Listed below are the density, degree of spin polarisation near the Fermi level and net spin moment per atom of 7 crystals that contain lithium, as calculated with PBEsol using VASP.

| crystal | structure | density (g/cm³) | degree of spin polarisation (%) | net moment per atom (μB) |
|---|---|---|---|---|
| Li6CoSn2 | P-62m | 3.659 | 60.1 | 0.094 |
| LiFeSO | P4/nmm | 3.682 | 1.0 | 1.064 |
| LiMn | CsCl type | 3.711 | 73.0 | 1.814 |
| Li2CoSe2 | P-4m2 | 4.052 | 24.3 | 0.523 |
| Li2AlNiO4 | C2/m | 4.167 | 99.9 | 0.125 |
| Li3Nd2Ag | R-3m | 5.223 | 73.1 | 1.447 |
| LiTbSi | half-Heusler | 5.557 | 95.7 | 2.007 |

The densities and degrees of spin polarisation near the Fermi level in the table are broadly correlated: crystals with a higher density mostly show a higher degree of spin polarisation near the Fermi level. This trend is not followed by LiFeSO and Li6CoSn2. For LiFeSO, the density is 3.682 g/cm³ and the degree of spin polarisation near the Fermi level is 1.0 %, while for Li6CoSn2 they are 3.659 g/cm³ and 60.1 %. Thus the density of LiFeSO is higher, but its degree of spin polarisation near the Fermi level is lower. Li6CoSn2 and LiFeSO have nearly the same density (3.659 g/cm³ and 3.682 g/cm³), but their degrees of spin polarisation near the Fermi level differ clearly (60.1 % and 1.0 %).